Volume per atom and density in a set of crystals of space group I4/mcm

This table presents the volume per atom and density of 13 crystals of space group I4/mcm. The values were computed with LDA using the unnamed code. The mean atomic mass is not a result of the calculations but follows directly from the chemical formula. Because LDA generally underestimates volumes slightly, the resulting densities are usually a little too high.

```
crystal  volume per atom (Å³)  density (g/cm³)  mean atomic mass (u)
Al3Mo5                  14.74              7.9                    70
Tl5Bi3                  29.13             11.7                   206
Li2Au                   16.69              7.0                    70
EuTiO3                  11.21              7.3                    50
Na2Au                   23.11              5.8                    81
Cd2Au                   19.53             12.0                   141
Mo5Ge3                  14.52             10.0                    87
AuPb2                   24.58             13.8                   204
In5Bi3                  27.00              9.2                   150
Mo5Si3                  13.81              8.5                    71
Ta2Si                   15.49             13.9                   130
Hf2Ir                   18.83             16.1                   183
Al2Cu                   14.03              4.6                    39
```

As a rule, those crystals whose volume per atom is larger also have a mean atomic mass that is higher. Not every pair follows the trend. Li2Au, whose volume per atom is larger than that of Mo5Ge3 (16.69 Å³ versus 14.52 Å³), has a mean atomic mass of 70 u, which is lower than the 87 u found for Mo5Ge3.